Ionisation energy, electron affinity and band gap in a set of films with (10-10) faces

To get a feel for how such data can be read, we start from a table of 10 films with (10-10) faces. Their ionisation energy, electron affinity and band gap were calculated with PW91 in VASP 6.6.1. The geometry of each crystal was taken from a previous relaxation, which used PBEsol as its method.

```
crystal             crystal structure              film  ionisation energy (eV)  electron affinity (eV)  band gap (eV)
BeO(10-10)                   wurtzite            18.7 Å                    7.14                     1.4            5.7
Al2S3(10-10)                     R-3c             3.5 Å                    6.34                     3.4            3.0
LiGaS2(10-10)                   P-3m1            12.2 Å                    6.31                     4.9            1.4
ZnO(10-10)                   wurtzite             5.6 Å                    5.85                     4.5            1.3
Al6SbAs3P2(10-10)                P31m            18.1 Å                    5.33                     3.9            1.5
SiC(10-10)                     P6_3mc  10.7 Å, H-capped                    5.07                     2.5            2.6
CdPb2SeS2(10-10)                P-3m1            10.7 Å                    4.97                     4.3            0.6
Si(10-10)                    P6_3/mmc   9.9 Å, H-capped                    4.64                     3.8            0.8
Al2Ga3InSb6(10-10)               P31m            19.7 Å                    4.61                     4.0            0.6
NaS(10-10)                      P-62m            17.6 Å                    3.72                     3.4            0.3
```

The ionisation energy and the band gap generally go up together here: where the ionisation energy is higher, the band gap is usually larger too. Not every pair follows the trend, however. LiGaS2(10-10) has a higher ionisation energy than SiC(10-10), with 6.31 eV compared with 5.07 eV, but its band gap of 1.4 eV is smaller than the 2.6 eV of SiC(10-10). Of all the crystals listed, BeO(10-10) has the largest band gap (5.7 eV) and NaS(10-10) the smallest (0.3 eV).